### A look at density and volume per atom in crystals of space group Cmmm

For 9 crystals of space group Cmmm, we calculated the density and volume per atom with PBEsol, using VASP, and gathered the results in the table. Unlike the other properties, the mean atomic mass needs no calculation beyond simple arithmetic, since it comes straight from the formula.

| crystal | density (g/cm³) | volume per atom (Å³) | mean atomic mass (u) |
|---|---|---|---|
| CuRh | 10.797 | 12.8 | 83.2 |
| TaNb2N3 | 10.776 | 10.5 | 68.1 |
| Al3NiRu2 | 7.432 | 12.7 | 57.0 |
| Nb2CN | 8.170 | 10.8 | 53.0 |
| Re2MoO9 | 5.744 | 14.8 | 51.0 |
| LuAg2B6 | 8.136 | 10.3 | 50.6 |
| SrCu2O3 | 5.557 | 13.1 | 43.8 |
| Cr2AlB2 | 5.484 | 9.2 | 30.5 |
| Al7InN8 | 4.865 | 8.9 | 26.0 |

The density generally follows the mean atomic mass. Crystals with a higher mean atomic mass mostly show a higher density, even if not all of them do. Al3NiRu2 and Nb2CN go against this trend. Al3NiRu2 has the higher mean atomic mass (57.0 u against 53.0 u), yet its density is lower, at 7.432 g/cm³ against 8.170 g/cm³. Why is Al3NiRu2 less dense than Nb2CN when its atoms are heavier? The larger volume per atom, 12.7 Å³ against 10.8 Å³, explains it. Density is simply mean atomic mass divided by volume per atom, and here the volume wins. Of all the crystals here, CuRh has the highest density (10.797 g/cm³) and Al7InN8 the lowest (4.865 g/cm³).